**Table: Young's modulus, density, minimum direct gap and bulk modulus of crystals of two elements**

This table collects calculated Young's modulus, density, minimum direct gap and bulk modulus for 7 crystals of two elements. The calculations used PBEsol and were carried out in the unnamed plane-wave code.

| crystal | structure | Young's modulus (GPa) | density (g/cm³) | minimum direct gap (eV) | bulk modulus (GPa) |
|---|---|---|---|---|---|
| In2O3 | R-3c | 167.96 | 7.231 | 1.17 | 166.2 |
| BaBr2 | P-62m | 34.46 | 5.061 | 3.67 | 32.2 |
| Cu2O | Pn-3m | 16.47 | 6.312 | 0.56 | 130.9 |
| Sc2Se3 | Immm | 83.07 | 4.624 | 1.16 | 50.1 |
| InI | NiAs type | 14.07 | 5.087 | 0.49 | 16.7 |
| CoF2 | rutile | 91.14 | 4.738 | 0.33 | 117.8 |
| TiC | zinc blende | 95.93 | 3.867 | 0.35 | 174.0 |

Across the table, TiC is at the top end of the bulk modulus range with 174.0 GPa, and InI is at the bottom end with 16.7 GPa. There is a positive tendency: where the Young's modulus is higher, the bulk modulus is usually higher. The tendency does not hold for Sc2Se3 and Cu2O. Although Sc2Se3 has a higher Young's modulus (83.07 GPa against 16.47 GPa), its bulk modulus is lower (50.1 GPa against 130.9 GPa).